The following table gives calculated values of the lattice parameter c, minimum optical phonon frequency and maximum zone-centre phonon frequency without LO shift for 16 crystals of the WC type. All calculations were carried out with PBE in CP2K.

```json
[
  {"crystal": "WC", "c (Å)": 2.8405, "min. optical phonon at Γ (cm⁻¹)": 576.2, "max. phonon at Γ, no LO shift (cm⁻¹)": 609.6},
  {"crystal": "CrC", "c (Å)": 2.6205, "min. optical phonon at Γ (cm⁻¹)": 540.5, "max. phonon at Γ, no LO shift (cm⁻¹)": 609.0},
  {"crystal": "CrN", "c (Å)": 2.5941, "min. optical phonon at Γ (cm⁻¹)": 560.6, "max. phonon at Γ, no LO shift (cm⁻¹)": 575.1},
  {"crystal": "LiAl", "c (Å)": 4.6355, "min. optical phonon at Γ (cm⁻¹)": 205.0, "max. phonon at Γ, no LO shift (cm⁻¹)": 405.2},
  {"crystal": "WSi", "c (Å)": 3.5085, "min. optical phonon at Γ (cm⁻¹)": 325.8, "max. phonon at Γ, no LO shift (cm⁻¹)": 394.2},
  {"crystal": "AlCo", "c (Å)": 3.8108, "min. optical phonon at Γ (cm⁻¹)": 227.1, "max. phonon at Γ, no LO shift (cm⁻¹)": 384.1},
  {"crystal": "RuSi", "c (Å)": 3.6085, "min. optical phonon at Γ (cm⁻¹)": 270.9, "max. phonon at Γ, no LO shift (cm⁻¹)": 382.5},
  {"crystal": "AlRu", "c (Å)": 3.8955, "min. optical phonon at Γ (cm⁻¹)": 228.8, "max. phonon at Γ, no LO shift (cm⁻¹)": 379.5},
  {"crystal": "NbP", "c (Å)": 3.3464, "min. optical phonon at Γ (cm⁻¹)": 319.6, "max. phonon at Γ, no LO shift (cm⁻¹)": 357.1},
  {"crystal": "TaAl", "c (Å)": 4.6287, "min. optical phonon at Γ (cm⁻¹)": 168.1, "max. phonon at Γ, no LO shift (cm⁻¹)": 326.8},
  {"crystal": "WGe", "c (Å)": 3.6102, "min. optical phonon at Γ (cm⁻¹)": 211.2, "max. phonon at Γ, no LO shift (cm⁻¹)": 267.1},
  {"crystal": "ZrGa", "c (Å)": 4.7812, "min. optical phonon at Γ (cm⁻¹)": 95.5, "max. phonon at Γ, no LO shift (cm⁻¹)": 229.0},
  {"crystal": "ZnAl", "c (Å)": 4.7044, "min. optical phonon at Γ (cm⁻¹)": 142.5, "max. phonon at Γ, no LO shift (cm⁻¹)": 212.4},
  {"crystal": "AlIn", "c (Å)": 5.1763, "min. optical phonon at Γ (cm⁻¹)": 53.6, "max. phonon at Γ, no LO shift (cm⁻¹)": 191.4},
  {"crystal": "RuW", "c (Å)": 4.4697, "min. optical phonon at Γ (cm⁻¹)": 115.7, "max. phonon at Γ, no LO shift (cm⁻¹)": 158.8},
  {"crystal": "InCd", "c (Å)": 5.5215, "min. optical phonon at Γ (cm⁻¹)": 21.7, "max. phonon at Γ, no LO shift (cm⁻¹)": 100.4}
]
```

The values of the minimum optical phonon frequency spanned the range between InCd, with 21.7 cm⁻¹, and WC, with 576.2 cm⁻¹. In most cases, a crystal with a higher minimum optical phonon frequency than another had a smaller lattice parameter c. An exception was found in LiAl and RuW. Although the minimum optical phonon frequency was higher for LiAl (205.0 cm⁻¹) than for RuW (115.7 cm⁻¹), the lattice parameter c of LiAl was larger: 4.6355 Å against 4.4697 Å. The comparison of AlRu with WGe gave one more exception. In spite of the higher minimum optical phonon frequency of AlRu, 228.8 cm⁻¹ compared with 211.2 cm⁻¹, its lattice parameter c of 3.8955 Å was larger than the 3.6102 Å of WGe. The minimum optical phonon frequency decreased step by step along the series WC 576.2 cm⁻¹, WSi 325.8 cm⁻¹, WGe 211.2 cm⁻¹, in which one element moved down its group and nothing else changed.